## Calculated formation energy and mean nearest-neighbour distance of crystals of space group Pm

We report here the formation energy and mean nearest-neighbour distance of 10 crystals of space group Pm, as calculated at the PBEsol level in VASP 6.6.1. Unlike the other columns, the mean atomic mass is obtained from the formula rather than from the calculations.

```
crystal     mean atomic mass (u)  formation energy (eV/atom)  mean nearest-neighbour distance (Å)
In3Ag3Sn2                  113.2                      0.0063                                2.807
Al3In3Sb5N                  87.4                     -0.0173                                2.480
Mg5Zn5AgAu                  62.8                     -0.0186                                2.765
Cu3AgP4Se4                  61.5                     -0.1032                                2.252
GaIn3N4                     58.8                     -0.1435                                2.049
Cd3Pd3Bi2                  134.3                     -0.2002                                2.800
ZrTiPd2Si4                  58.0                     -0.5851                                2.474
ZrTi2NiSi4                  44.7                     -0.6183                                2.415
Sc3GaIn2N6                  43.2                     -0.9703                                2.206
ZrCrO5                      31.9                     -2.2483                                1.795
```

A larger mean nearest-neighbour distance is, on the whole, accompanied by a higher mean atomic mass. ZrTiPd2Si4 and Cu3AgP4Se4 depart from this pattern: with 2.474 Å against 2.252 Å, ZrTiPd2Si4 has the larger mean nearest-neighbour distance, yet its mean atomic mass of 58.0 u is lower than the 61.5 u found for Cu3AgP4Se4.